In this experiment the band gap and effective electron mass of 6 sheets that contain sulfur were computed with PBE+D3(BJ), and the unnamed code was used for all runs. The table collects the results.

```
crystal,form,band gap (eV),electron mass (mₑ)
WS2,3 layers,1.1,0.6
MoS2,single layer,1.8,0.5
NbReMoS6,2 layers,0.8,0.8
Hg3AsSe3SI,3 layers,0.8,0.2
SnSeS,5 layers,0.7,0.5
HfPt2S6,2 layers,1.0,0.8
```

The band gap spans from 0.7 eV for SnSeS to 1.8 eV for MoS2. Sorting by effective electron mass does not put the band gap values into any recognisable order.